# Computed values of band gaps for crystals of space group Pnnm

The table below contains 6 crystals of space group Pnnm, together with their band gaps as calculated in GPAW with HSE06@PBE. The structures entering these calculations were taken from an earlier relaxation with r2SCAN. The mean atomic mass is not a result of the calculations, but follows directly from the formula.

| crystal | mean atomic mass (u) | band gap (eV) |
|---|---|---|
| OsSb2 | 145 | 0.70 |
| Cs2O | 94 | 2.36 |
| CdCl2 | 61 | 3.90 |
| CaI2 | 98 | 4.73 |
| CaBr2 | 67 | 5.86 |
| CaCl2 | 37 | 7.14 |

The band gap broadly runs against the mean atomic mass: where the mean atomic mass is higher, the band gap is mostly smaller. One exception concerns CaI2 and Cs2O. The mean atomic mass is higher for CaI2 (98 u) than for Cs2O (94 u), while the band gap of CaI2, at 4.73 eV, is larger than that of Cs2O, at 2.36 eV. For CaCl2 7.14 eV, CaBr2 5.86 eV, CaI2 4.73 eV, where one element is replaced by the next one down its group, the band gap decreases at each step.